The table below lists the calculated net spin moment per atom and mean nearest-neighbour distance of 7 crystals that contain oxygen, obtained with PBEsol in VASP 6.6.1. Unlike the other columns, the mean atomic mass comes from the chemical formula, not from the calculations.

| crystal | mean atomic mass (u) | net moment per atom (μB) | mean nearest-neighbour distance (Å) |
|---|---|---|---|
| SrCaZrVO6 (Pmmm) | 36.6 | 0.10 | 2.103 |
| La3Al2RuO9 (Cmmm) | 47.7 | 0.03 | 2.035 |
| CrCd2O4 (I4/mmm) | 48.7 | 0.00 | 1.982 |
| Sr2LaRuO6 (R-3) | 51.1 | 0.30 | 2.106 |
| Ba2MnMoO6 (Fm-3m) | 52.2 | 0.35 | 2.143 |
| Ba3Ru2O7 (I4/mmm) | 60.5 | 0.19 | 2.186 |
| RuBiO3 (cubic perovskite) | 71.6 | 0.18 | 2.126 |

At the top of the range stands Ba3Ru2O7, with a mean nearest-neighbour distance of 2.186 Å. At the bottom stands CrCd2O4, with 1.982 Å. As a rule, though not without exceptions, a larger net spin moment per atom goes together with a larger mean nearest-neighbour distance in this table. Against the tendency, Sr2LaRuO6 combines a larger net spin moment per atom than Ba3Ru2O7 (0.30 μB against 0.19 μB) with a mean nearest-neighbour distance that is smaller (2.106 Å against 2.186 Å).